# Data brief: band gap and effective electron mass of crystals that contain tellurium

Using rSCAN in VASP 6.6.1, the band gap and effective electron mass were calculated for 7 crystals that contain tellurium, and the results are tabulated below. The geometries used were relaxed with r2SCAN+D3(BJ) in advance. The mean atomic mass is not a calculated result but follows from the formula.

```
crystal           mean atomic mass (u)  band gap (eV)  electron mass (mₑ)
TeCl4 (I4_1/amd)                    54            3.3                1.35
Bi6Te7Se2 (C2/m)                   154            0.7                0.14
Mo4TeSe3S4 (Pm)                     73            0.6                0.63
TeI4 (I4_1/amd)                    127            1.8                1.13
Sb6Te7Se2 (C2/m)                   119            0.3                0.13
W4TeSe3S4 (Pm)                     102            0.8                0.45
TeBr4 (I4_1/amd)                    89            2.6                1.08
```

As a tendency, a larger band gap goes with a larger effective electron mass. Bi6Te7Se2 and Mo4TeSe3S4 run against this: Bi6Te7Se2 has the larger band gap (0.7 eV against 0.6 eV), yet its effective electron mass is smaller, 0.14 mₑ against 0.63 mₑ. Averaged over the 4 crystals that contain selenium, the effective electron mass is 0.34 mₑ. The remaining crystals average 1.19 mₑ.